The data set covers 7 crystals of space group R3m that contain carbon. For each of them the elastic constant C12, longitudinal speed of sound, elastic constant C44 and transverse speed of sound were calculated in SevenNet with SevenNet-l3i5, and the results are listed in the table.

```
crystal     C12 (GPa)  longitudinal speed of sound (km/s)  C44 (GPa)  transverse speed of sound (km/s)
Hf2Nb2CrC5     150.72                                6.89     173.36                             3.959
VMoC           180.70                                6.46      56.32                             2.924
TaVSiC         117.48                                5.54      74.73                             2.659
Ta5AlSiC3      131.41                                5.03     101.29                             2.597
HfTaSiC         96.63                                4.97      99.47                             2.647
NbWC           160.07                                4.97      62.27                             2.281
HfWSiC         113.19                                4.84      75.13                             2.298
```

In general, the longitudinal speed of sound follows the transverse speed of sound: where the transverse speed of sound is higher, the longitudinal speed of sound is usually higher too. Set against Ta5AlSiC3, HfTaSiC breaks the pattern: with 2.647 km/s its transverse speed of sound is higher than the 2.597 km/s of Ta5AlSiC3, but with 4.97 km/s its longitudinal speed of sound is lower than the 5.03 km/s of Ta5AlSiC3.